### Maximum zone-centre phonon frequency without LO shift, elastic constant C44 and shear modulus computed for a set of crystals of space group P-6m2 that contain sulfur

Below are the maximum zone-centre phonon frequency without LO shift, elastic constant C44 and shear modulus of 16 crystals of space group P-6m2 that contain sulfur. They were calculated with UPET, using PET-OMat-S. Some of these crystals exist only on paper, and calculations of this kind did not establish whether all of them can be made.

| crystal | max. phonon at Γ, no LO shift (cm⁻¹) | C44 (GPa) | shear modulus (GPa) |
|---|---|---|---|
| Ni2SeS | 223.7 | 8 | 16.3 |
| Na6SiS | 235.0 | 7 | 4.2 |
| Ca3Se2S | 280.0 | 27 | 30.2 |
| Ca3SeS2 | 308.2 | 29 | 31.9 |
| V2SeS | 332.5 | 135 | 85.7 |
| CaY2SnS6 | 349.1 | 27 | 7.2 |
| Ti3SeS2 | 352.9 | 129 | 92.7 |
| Y2Se2S | 363.1 | 10 | 16.2 |
| Y2MgSnS6 | 371.3 | 31 | 12.2 |
| TaSbS2 | 386.6 | 10 | 26.5 |
| Y2MgS4 | 426.3 | 6 | 8.7 |
| V2CuAuS4 | 478.5 | 22 | 40.6 |
| VIn2CS | 535.4 | 9 | 22.8 |
| TiWSN | 541.0 | 67 | 47.6 |
| Li6CS | 561.2 | 19 | 13.8 |
| YNbSN2 | 778.0 | 50 | 50.1 |

At 92.7 GPa, Ti3SeS2 showed the highest shear modulus of the table. Na6SiS showed the lowest shear modulus, at 4.2 GPa. Crystals with a higher elastic constant C44 mostly had a higher shear modulus as well. CaY2SnS6 was an exception when compared with VIn2CS. Its elastic constant C44 was higher, 27 GPa against 9 GPa, and yet its shear modulus was lower, 7.2 GPa against 22.8 GPa.